## Volume per atom and density of crystals that contain tellurium: calculated values

The volume per atom and density of 8 crystals that contain tellurium have been calculated with PBE, using the unnamed code. The results are collected in the following table. The values of mean atomic mass were obtained from the formula, not from the calculations.

<table>
<tr><th>crystal</th><th>volume per atom (Å³)</th><th>mean atomic mass (u)</th><th>density (g/cm³)</th></tr>
<tr><td>HgTe (Pm)</td><td>30.33</td><td>164</td><td>8.985</td></tr>
<tr><td>Hf4Te (P6/mmm)</td><td>33.83</td><td>168</td><td>8.261</td></tr>
<tr><td>Bi2Te3 (P-6m2)</td><td>38.20</td><td>160</td><td>6.962</td></tr>
<tr><td>Sb2Te4O (P-6m2)</td><td>30.15</td><td>110</td><td>6.057</td></tr>
<tr><td>ScBiTe3S (P4/mmm)</td><td>32.77</td><td>111</td><td>5.648</td></tr>
<tr><td>ZnBeTeO (P-6m2)</td><td>16.59</td><td>54</td><td>5.455</td></tr>
<tr><td>BeTe6 (P-42m)</td><td>36.35</td><td>111</td><td>5.055</td></tr>
<tr><td>SiGeTe2S2 (P6/mmm)</td><td>30.31</td><td>70</td><td>3.835</td></tr>
</table>

A tendency is seen for the volume per atom to rise with the mean atomic mass: a higher mean atomic mass mostly goes with a larger volume per atom. Against the trend, a higher mean atomic mass is found for HgTe than for BeTe6 (164 u and 111 u), whereas the volume per atom of HgTe is smaller: 30.33 Å³, compared with 36.35 Å³. The largest volume per atom in the table is found for Bi2Te3 (38.20 Å³), the smallest for ZnBeTeO (16.59 Å³).